### Point defects in crystals that contain oxygen: computed substitution energy, change in volume per atom and distance to the site's neighbours

The table summarizes the substitution energy, change in volume per atom and distance to the site's neighbours computed for 15 point defects in crystals that contain oxygen, using the SevenNet-l3i5 method as implemented in SevenNet.

```
crystal    crystal structure                                                              defect  substitution energy (eV)  change in volume (%)  mean distance to neighbours (Å)
AlGaO3                   R3c                                          Pb-doped, cell of 40 atoms                     7.637                   4.9                            2.236
MgZnO2                 P-6m2                                          Cl-doped, cell of 32 atoms                     3.747                   4.7                            2.355
Ta2O5                   Cmmm                                           P-doped, cell of 28 atoms                     6.741                   4.0                            2.042
MgO                rock salt                                          Cl-doped, cell of 54 atoms                     5.624                   3.7                            2.342
HfO2                    Pbca                                           P-doped, cell of 48 atoms                     7.802                   3.1                            2.444
MgO2                    Pa-3                                          Br-doped, cell of 48 atoms                     2.579                   2.5                            1.866
LiNbO2              P6_3/mmc                                          Na-doped, cell of 32 atoms                     0.688                   2.0                            2.240
CsO                     Immm                                           N-doped, cell of 32 atoms                     2.483                   1.4                            1.315
CaPd3O4                Pm-3n                                           F-doped, cell of 32 atoms                    -0.536                   1.2                            2.189
Ba2TiSnO6               P4mm                                           N-doped, cell of 40 atoms                     4.892                   0.5                            2.102
IrRuO4                  Cmmm  N-doped, −1.5% biaxial strain in the (100) plane, cell of 24 atoms                     2.503                  -0.2                            1.946
In2Si2O7               Fd-3m                                           H-doped, cell of 44 atoms                     3.942                  -0.3                            2.008
Hf2SiSnO8              I-4m2                                          Ga-doped, cell of 48 atoms                    -0.410                  -1.1                            1.831
Ca2SiCO6                 R32                                          Lu-doped, cell of 40 atoms                    -1.841                  -1.4                            2.251
GdO              zinc blende                                          Zr-doped, cell of 32 atoms                    -0.342                  -4.7                            2.078
```

Crystals with a higher substitution energy tend to show a larger change in volume per atom as well. One counterexample is found in H-doped In2Si2O7, whose substitution energy is higher than that of Na-doped LiNbO2 (3.942 eV against 0.688 eV) while its change in volume per atom is smaller (-0.3 % against 2.0 %).

Only neutral defects are included, and the pure elements are taken as the reservoir for exchanged atoms.